The table lists the substitution energy, change in volume per atom, density of states near the Fermi level and distance to the site's neighbours of 12 indium-doped crystals that contain tin, calculated with r2SCAN in the unnamed code.

```
crystal    crystal structure                      defect  substitution energy (eV)  change in volume (%)  DOS within 0.4 eV of the Fermi level (states/eV per atom)  mean distance to neighbours (Å)
Ag5HgSn2                  Pm  In-doped, cell of 32 atoms                      -0.4                  -0.4                                                        0.2                             3.01
CuAu3Sn4               P-3m1  In-doped, cell of 32 atoms                      -0.3                  -0.5                                                        0.3                             2.81
Cu2AgSn               Pmn2_1  In-doped, cell of 32 atoms                      -0.3                  -0.3                                                        0.3                             2.82
LiAg2Sn              Heusler  In-doped, cell of 32 atoms                      -0.2                  -0.4                                                        0.2                             2.85
Cu3Sn               P6_3/mmc  In-doped, cell of 24 atoms                      -0.1                  -0.1                                                        0.3                             2.74
IrSn2               fluorite  In-doped, cell of 24 atoms                       0.0                   0.1                                                        0.4                             2.79
Mg6AlSn                P-6m2  In-doped, cell of 24 atoms                       0.0                   0.6                                                        0.4                             3.14
Ir5Sn7                  I4mm  In-doped, cell of 36 atoms                       0.2                   0.0                                                        0.4                             2.78
Y2Al3SiSn                 Cm  In-doped, cell of 28 atoms                       0.2                   0.0                                                        0.3                             2.94
Si3Sn                   R-3m  In-doped, cell of 32 atoms                       0.3                  -0.2                                                        0.1                             2.54
Y3SnC                  Pm-3m  In-doped, cell of 40 atoms                       0.3                   0.2                                                        0.4                             3.45
Si5Sn                  P-3m1  In-doped, cell of 36 atoms                       0.8                   1.1                                                        0.1                             2.64
```

On the whole, the substitution energy is higher where the change in volume per atom is larger. Against this tendency, In-doped IrSn2 has a larger change in volume per atom than In-doped Si3Sn (0.1 % against -0.2 %) and still a lower substitution energy (0.0 eV against 0.3 eV). At the top of the range of substitution energy is In-doped Si5Sn with 0.8 eV. At the bottom is In-doped Ag5HgSn2 with -0.4 eV. The 3 crystals that contain silicon have a mean substitution energy of 0.4 eV. For the others, the mean is -0.1 eV.

Here the defects are treated as neutral, with their energies given for exchange of atoms with the pure elements.